## Table of ionisation energy, electron affinity and band gap for films that contain oxygen

Below are 6 films that contain oxygen. For each one the ionisation energy, electron affinity and band gap were calculated with HSE06, using VASP. The structures used here come from an earlier relaxation with LDA.

| crystal | crystal structure | film | ionisation energy (eV) | electron affinity (eV) | band gap (eV) |
|---|---|---|---|---|---|
| GeO2(0001) | P3_121 | 7.5 Å | 9.494 | 4.84 | 4.656 |
| InGaZnO4(11-20) | R3m | 6.6 Å | 7.338 | 4.05 | 3.290 |
| SiO2(001) | P4_12_12 | 6.9 Å | 9.149 | 3.80 | 5.346 |
| TiO2(010) | Pnma | 3.7 Å | 8.911 | 3.72 | 5.192 |
| KNO3(010) | Pnma | 7.9 Å | 7.540 | 3.06 | 4.481 |
| BaBiClO2(100) | Cmcm | 8.7 Å | 5.280 | 2.79 | 2.490 |

Crystals with a larger band gap mostly have a higher ionisation energy as well. The trend fails for SiO2(001) and GeO2(0001). Their band gap values are 5.346 eV and 4.656 eV. Their ionisation energy values are 9.149 eV and 9.494 eV. The ionisation energy of SiO2(001) is lower, although its band gap is larger. SiO2(001) has the largest band gap in the table, 5.346 eV. The smallest band gap belongs to BaBiClO2(100), with 2.490 eV.